We calculated shear modulus, bulk modulus, lattice parameter a and elastic constant C44 for 6 crystals of space group Pm-3m that contain tellurium. The method was PBE, and the program was the unnamed code.

```
crystal   shear modulus (GPa)  bulk modulus (GPa)  a (Å)  C44 (GPa)
Na3TlTe3                 5.51               21.30  6.312          2
Li3TlTe3                 9.74               26.59  6.025          6
SrSn3Te4                22.44               38.36  6.499         13
CdSn3Te4                23.45               41.66  6.334         14
ZnSn3Te4                24.78               42.08  6.268         15
MnSn3Te4                26.29               43.16  6.281         16
```

The lattice parameter a ranges from 6.025 Å for Li3TlTe3 to 6.499 Å for SrSn3Te4. Knowing the lattice parameter a of a crystal here says little about its shear modulus.